## Calculated volume per atom and formation energy of crystals of space group P2_1/c

Calculations with MACE-MPA-0 in MACE 0.3.16 supplied the volume per atom and formation energy of the 20 crystals of space group P2_1/c shown in the table. The mean atomic mass is given by the composition alone and requires no calculation of the crystal.

```
crystal    volume per atom (Å³)  formation energy (eV/atom)  mean atomic mass (u)
ZrSe2                     23.48                     -1.2123                    83
ZrS2                      20.49                     -1.4330                    52
SiP2O7                     9.77                     -2.3973                    20
GeTe2O6                   15.99                     -1.4088                    47
MgInPO5                   13.33                     -2.3569                    31
BaPO3                     18.26                     -2.7911                    43
IrBi2                     25.53                     -0.0369                   203
TaSN                      14.03                     -0.8911                    76
SnPS3                     24.68                     -0.3607                    49
TaPO                      14.40                     -1.5241                    76
HfS2                      19.97                     -1.4507                    81
HfSiO4                    10.05                     -3.1279                    45
ZnGeN2                    12.44                     -0.1891                    42
ZrO2                      12.31                     -3.5271                    41
CaBiO3                    14.85                     -2.0065                    59
Sr2Bi2O5                  18.26                     -2.1049                    75
CaLa2ZrO6                 14.90                     -3.5169                    51
Li2ZnO2                   11.00                     -1.7051                    22
BaLa2ZrO6                 17.45                     -3.2959                    60
Y2Si2O7                   13.32                     -3.3930                    31
```

In most pairs of crystals, the one whose mean atomic mass is higher also has the larger volume per atom. One departure from the trend concerns TaSN and BaPO3. The mean atomic mass is 76 u for TaSN and 43 u for BaPO3, while the volume per atom is 14.03 Å³ and 18.26 Å³ respectively, so the volume per atom of TaSN is smaller.